Electron affinity, minimum direct gap and ionisation energy of films with (010) faces

For 7 films with (010) faces, the electron affinity, minimum direct gap and ionisation energy below were calculated with PBE in Quantum ESPRESSO. Structure relaxation was done separately, with PBEsol.

\begin{tabular}{lrrrrr}
\hline
crystal & crystal structure & film & electron affinity (eV) & minimum direct gap (eV) & ionisation energy (eV) \\
\hline
ZrO2(010) & P2\_1/c & 10.4 Å & 1.6 & 1.947 & 3.553 \\
In2IBr(010) & Amm2 & 11.6 Å & 3.6 & 1.593 & 4.894 \\
Cu2BrCl(010) & Pmc2\_1 & 19.9 Å & 4.1 & 0.857 & 4.988 \\
RuAs2(010) & Pnnm & 12.3 Å & 4.7 & 0.384 & 5.005 \\
RuP2(010) & Pnnm & 11.7 Å & 5.0 & 0.497 & 5.415 \\
BaSeO3(010) & P2\_1/m & 8.5 Å & 2.4 & 3.607 & 5.958 \\
GeSnO4(010) & Cmmm & 13.1 Å & 6.4 & 1.056 & 7.421 \\
\hline
\end{tabular}

The largest minimum direct gap belongs to BaSeO3(010), the smallest to RuAs2(010). Crystals with a larger minimum direct gap mostly have a smaller electron affinity. Compare GeSnO4(010) and RuAs2(010): the minimum direct gap is 1.056 eV against 0.384 eV, the electron affinity 6.4 eV against 4.7 eV, so GeSnO4(010) combines a larger minimum direct gap with an electron affinity that is larger. The 3 crystals that contain oxygen have a mean minimum direct gap of 2.203 eV, the others one of 0.833 eV.